### Effective hole mass, minimum direct gap, volume per atom and effective electron mass of crystals that contain titanium

We consider 6 crystals that contain titanium. Their effective hole mass, minimum direct gap, volume per atom and effective electron mass were calculated with Quantum ESPRESSO 7.5 at the PBEsol level and are listed below.

```
crystal                hole mass (mₑ)  minimum direct gap (eV)  volume per atom (Å³)  electron mass (mₑ)
Cs2TiAg2S4 (P4_2/mcm)           0.582                     1.84                  26.6               0.805
HfTiPb2O6 (Fm-3m)               0.439                     2.47                  12.9               0.786
Ca2ZrTiO6 (R3m)                 1.391                     2.87                  12.7               1.074
Zr2TiSiO8 (C2/m)                1.985                     1.52                  10.9               0.993
TiSi2N4 (R3m)                   1.015                     1.60                   9.2               0.764
TiSi2GeO8 (Immm)                1.481                     1.62                   8.9               0.972
```

The volume per atom and the effective hole mass tend to move in opposite directions: where the volume per atom is larger, the effective hole mass is usually smaller. An exception is Cs2TiAg2S4. Its volume per atom of 26.6 Å³ exceeds the 12.9 Å³ of HfTiPb2O6, but its effective hole mass, 0.582 mₑ, is larger than that of HfTiPb2O6, 0.439 mₑ.